This exercise uses calculated data for 7 crystals that contain molybdenum. The table gives density of states near the Fermi level, mean nearest-neighbour distance and density, obtained with AM05 in SIESTA. The calculations do not produce the mean atomic mass. That value is fixed by the composition of each crystal.

| crystal | structure | DOS within 0.2 eV of the Fermi level (states/eV per atom) | mean nearest-neighbour distance (Å) | density (g/cm³) | mean atomic mass (u) |
|---|---|---|---|---|---|
| Sr2FeMoSe6 | Fm-3m | 0.888 | 2.6500 | 5.546 | 80.09 |
| BaMoO3 | cubic perovskite | 0.370 | 2.1783 | 7.172 | 56.26 |
| VMoN2 | P4/mmm | 0.813 | 2.1008 | 7.827 | 43.73 |
| MoAs2 | I4/mmm | 0.636 | 2.6715 | 8.111 | 81.93 |
| Ru2Mo | C2/m | 0.830 | 2.6228 | 11.810 | 99.36 |
| PtMo3 | Pm-3n | 1.017 | 2.5499 | 13.195 | 120.73 |
| TaW5Mo2 | I4/mmm | 0.451 | 2.7389 | 16.957 | 161.51 |

Next we compare the mean atomic mass with the mean nearest-neighbour distance. Crystals with a higher mean atomic mass mostly have a larger mean nearest-neighbour distance as well. An exception to the trend: PtMo3 has a higher mean atomic mass than Sr2FeMoSe6 (120.73 u against 80.09 u), but a smaller mean nearest-neighbour distance (2.5499 Å against 2.6500 Å). The mean nearest-neighbour distance ranges from 2.1008 Å for VMoN2 to 2.7389 Å for TaW5Mo2. So TaW5Mo2 has the largest value, and VMoN2 has the smallest.